Computed linear thermal expansion coefficient at 300 K and Poisson's ratio for crystals of space group I4/mmm

For 15 crystals of space group I4/mmm, the linear thermal expansion coefficient at 300 K and Poisson's ratio given in the table were obtained from PET-OMAD-S calculations performed with UPET.

| crystal | linear thermal expansion at 300 K (×10⁻⁶/K) | Poisson's ratio |
|---|---|---|
| InPd3 | 14.3 | 0.3597 |
| LuPd2Si2 | 13.3 | 0.3573 |
| CaPd2Si2 | 14.6 | 0.3290 |
| CaNi2Ge2 | 19.4 | 0.3229 |
| V2Ga | 9.0 | 0.3219 |
| YAg2 | 14.8 | 0.3208 |
| Sc2AlIn5 | 18.9 | 0.3177 |
| SrAg2Ge2 | 21.5 | 0.2895 |
| ZrTi2C3 | 6.4 | 0.2282 |
| Sc3InN4 | 9.0 | 0.2224 |
| Zr2TiC3 | 7.6 | 0.2159 |
| Ca2Bi | 18.6 | 0.2038 |
| Ca2Sb | 16.5 | 0.2014 |
| Ca2As | 22.4 | 0.1950 |
| Sc2AlN3 | 11.1 | 0.1847 |

Comparing the linear thermal expansion coefficient at 300 K with the Poisson's ratio, we find no clear trend in this table. A similar linear thermal expansion coefficient at 300 K, 18.9 ×10⁻⁶/K for Sc2AlIn5 and 18.6 ×10⁻⁶/K for Ca2Bi, does not imply a similar Poisson's ratio: the values are 0.3177 and 0.2038. The linear thermal expansion coefficient at 300 K is largest for Ca2As (22.4 ×10⁻⁶/K) and smallest for ZrTi2C3 (6.4 ×10⁻⁶/K). A mean linear thermal expansion coefficient at 300 K of 18.3 ×10⁻⁶/K is found for the 5 crystals that contain calcium, against 12.6 ×10⁻⁶/K for the remaining crystals.